Substitution energy, distance to the site's neighbours and change in volume per atom for a set of indium-doped crystals

Here we collect calculated values of the substitution energy, distance to the site's neighbours and change in volume per atom for 13 indium-doped crystals. Every value comes from PBE calculations run in the unnamed plane-wave code.

| crystal | crystal structure | defect | substitution energy (eV) | mean distance to neighbours (Å) | change in volume (%) |
|---|---|---|---|---|---|
| CdSnPb4Te6 | P-3m1 | In-doped, cell of 36 atoms | 0.387 | 3.200 | -0.7 |
| Y3Ti3Al2C2 | P4mm | In-doped, cell of 30 atoms | -0.183 | 3.195 | 0.5 |
| Cu3HgC | R-3m | In-doped, cell of 35 atoms | -0.042 | 2.847 | 0.4 |
| WSi2 | P6_222 | In-doped, cell of 27 atoms | 2.044 | 2.730 | 2.6 |
| ZnSnAs2 | P-4m2 | In-doped, cell of 32 atoms | 0.373 | 2.668 | 2.4 |
| Ga6Sb2AsP3 | C2 | In-doped, cell of 36 atoms | 0.403 | 2.666 | 1.2 |
| Ga2HgS4 | I-4 | In-doped, cell of 35 atoms | 0.030 | 2.584 | 1.6 |
| Co2Ni2Si7Ge | Fmm2 | In-doped, cell of 24 atoms | 1.565 | 2.509 | 3.3 |
| NiSi2 | fluorite | In-doped, cell of 24 atoms | 1.073 | 2.493 | 2.9 |
| Si4GeSnC4 | Cm | In-doped, cell of 30 atoms | 1.362 | 2.205 | 3.2 |
| WSiC2 | P6_3mc | In-doped, cell of 32 atoms | 2.352 | 2.203 | 3.0 |
| Zn3CdO4 | Cm | In-doped, cell of 32 atoms | 0.203 | 2.112 | 2.2 |
| HfSiN2O | P2_1 | In-doped, cell of 30 atoms | 5.449 | 2.095 | 4.6 |

Of the crystals listed, In-doped HfSiN2O has the largest change in volume per atom (4.6 %) and In-doped CdSnPb4Te6 the smallest (-0.7 %). There is a tendency, rather than a strict rule, for a larger change in volume per atom to accompany a higher substitution energy.

One case running against this is In-doped Ga2HgS4, whose change in volume per atom (1.6 %) exceeds that of In-doped CdSnPb4Te6 (-0.7 %) while its substitution energy (0.030 eV) is lower than that of In-doped CdSnPb4Te6 (0.387 eV). A further exception is In-doped ZnSnAs2, which has a larger change in volume per atom than In-doped Ga6Sb2AsP3 (2.4 % compared with 1.2 %) but a lower substitution energy (0.373 eV compared with 0.403 eV). The mean change in volume per atom is 3.3 % among the 6 crystals that contain silicon and 1.1 % among those that do not. All defects considered here are neutral. Their energies are given for atoms exchanged with the pure elements.